Results for chlorine-doped crystals that contain selenium: distance to the site's neighbours and change in volume per atom

This table gives calculated values, not measured ones: the distance to the site's neighbours and change in volume per atom of 12 chlorine-doped crystals that contain selenium, obtained with PBEsol in Quantum ESPRESSO 7.5.

```
crystal      crystal structure                                                               defect  mean distance to neighbours (Å)  change in volume (%)
Pb3SeS2                 I4/mmm                                           Cl-doped, cell of 30 atoms                             3.13                  0.91
Pb2SeS                  P4/nmm                                           Cl-doped, cell of 32 atoms                             3.10                  0.81
Sn3Te2Se                 P-3m1                                           Cl-doped, cell of 24 atoms                             3.05                  1.10
Zn3Hg3Se2S4               P3m1                                           Cl-doped, cell of 36 atoms                             2.86                  0.86
Cd2TeSe                   P3m1                                           Cl-doped, cell of 36 atoms                             2.85                  1.21
YSe                     I4/mmm  Cl-doped, −2.4% biaxial strain in the (001) plane, cell of 32 atoms                             2.83                 -0.25
Cd2SeS                   P-4m2    Cl-doped, +3% biaxial strain in the (001) plane, cell of 32 atoms                             2.80                  1.63
Cd2HgSe3                 I-4m2                                           Cl-doped, cell of 30 atoms                             2.79                  1.15
CdSe               zinc blende                                           Cl-doped, cell of 32 atoms                             2.79                  1.27
Zn3CdTe2Se2                 Pm                                           Cl-doped, cell of 32 atoms                             2.69                  1.37
ZnSe                  wurtzite                                           Cl-doped, cell of 36 atoms                             2.55                  0.78
BeCd3SeS3                  R3m                                           Cl-doped, cell of 32 atoms                             2.20                  0.85
```

Across these crystals, knowing the distance to the site's neighbours tells little about the change in volume per atom. The distance to the site's neighbours ranges from 2.20 Å for Cl-doped BeCd3SeS3 to 3.13 Å for Cl-doped Pb3SeS2. Cl-doped Zn3Hg3Se2S4 and Cl-doped YSe have nearly the same distance to the site's neighbours (2.86 Å and 2.83 Å) but clearly different values of the change in volume per atom (0.86 % and -0.25 %). Among the 6 crystals that contain cadmium, the mean distance to the site's neighbours is 2.69 Å, against 2.92 Å for all other entries.